### Calculated values of distance to the site's neighbours and maximum gap near the Fermi level for tin-doped crystals that contain oxygen

The table below lists the distance to the site's neighbours and maximum gap near the Fermi level of 10 tin-doped crystals that contain oxygen, which I calculated with r2SCAN+rVV10 in the unnamed plane-wave code.

```json
[
  {"crystal": "ScNbO4", "crystal structure": "P2/c", "defect": "Sn-doped, cell of 48 atoms", "mean distance to neighbours (Å)": 2.056, "max. gap near the Fermi level (eV)": 3.85},
  {"crystal": "ScTaPb2O6", "crystal structure": "Pmm2", "defect": "Sn-doped, cell of 40 atoms", "mean distance to neighbours (Å)": 2.539, "max. gap near the Fermi level (eV)": 2.66},
  {"crystal": "Ti3PbO7", "crystal structure": "P2_1/m", "defect": "Sn-doped, cell of 44 atoms", "mean distance to neighbours (Å)": 2.393, "max. gap near the Fermi level (eV)": 1.68},
  {"crystal": "In4SiGe3O14", "crystal structure": "R-3m", "defect": "Sn-doped, cell of 44 atoms", "mean distance to neighbours (Å)": 2.038, "max. gap near the Fermi level (eV)": 1.98},
  {"crystal": "Y2O3", "crystal structure": "C2/m", "defect": "Sn-doped, cell of 30 atoms", "mean distance to neighbours (Å)": 2.439, "max. gap near the Fermi level (eV)": 1.88},
  {"crystal": "AlBO3", "crystal structure": "R-3c", "defect": "Sn-doped, cell of 40 atoms", "mean distance to neighbours (Å)": 2.180, "max. gap near the Fermi level (eV)": 3.60},
  {"crystal": "GeO2", "crystal structure": "P4_12_12", "defect": "Sn-doped, cell of 24 atoms", "mean distance to neighbours (Å)": 1.940, "max. gap near the Fermi level (eV)": 3.72},
  {"crystal": "CuSiO3", "crystal structure": "Pmma", "defect": "Sn-doped, cell of 30 atoms", "mean distance to neighbours (Å)": 1.941, "max. gap near the Fermi level (eV)": 1.17},
  {"crystal": "PbTiO3", "crystal structure": "P4mm", "defect": "Sn-doped, cell of 40 atoms", "mean distance to neighbours (Å)": 2.594, "max. gap near the Fermi level (eV)": 1.60},
  {"crystal": "ZnO", "crystal structure": "zinc blende", "defect": "Sn-doped, cell of 32 atoms", "mean distance to neighbours (Å)": 2.161, "max. gap near the Fermi level (eV)": 1.15}
]
```

Of the crystals in the table, Sn-doped ScNbO4 has the largest maximum gap near the Fermi level (3.85 eV) and Sn-doped ZnO the smallest (1.15 eV). For these crystals, knowing the distance to the site's neighbours says little about the maximum gap near the Fermi level. A similar distance to the site's neighbours does not imply a similar maximum gap near the Fermi level, as Sn-doped AlBO3 and Sn-doped ZnO show: their distances to the site's neighbours are 2.180 Å and 2.161 Å, their maximum gaps near the Fermi level 3.60 eV and 1.15 eV.